### Crystals of four elements: elastic constant C44, elastic constant C11 and density

Here are elastic constant C44, elastic constant C11 and density of 11 crystals of four elements. Every number comes from a MACE-MPA-0 calculation in MACE 0.3.16.

```
crystal              C44 (GPa)  C11 (GPa)  density (g/cm³)
K3LiCr2O8 (P-3m1)            7       50.2            2.681
Cs2INO8 (I-4m2)              3       19.6            3.258
KLaZr2O6 (P4/mmm)           62      291.8            5.211
Co2PdRuSi8 (P4/mmm)         70      210.2            5.375
FeNi2AsO6 (R3)              84      348.6            5.702
LaFePS (P4/nmm)             62      172.7            5.966
Zr6AlSnC2 (Fm-3m)           67      213.0            6.373
YScIn2N4 (I-4m2)           108      265.2            6.643
TiNbWC3 (P3m1)             206      541.3            9.404
VCrWN3 (P3m1)              107      494.6           10.077
TiNbCo8W2 (R3m)             87      349.3           10.977
```

In most cases, the crystal with the higher elastic constant C11 also has the higher elastic constant C44. KLaZr2O6 and Co2PdRuSi8 do not fit the tendency. The elastic constant C11 of KLaZr2O6 is higher (291.8 GPa against 210.2 GPa), while its elastic constant C44 is lower (62 GPa against 70 GPa). The elastic constant C44 of TiNbWC3 is the highest in the set (206 GPa), and that of Cs2INO8 is the lowest (3 GPa).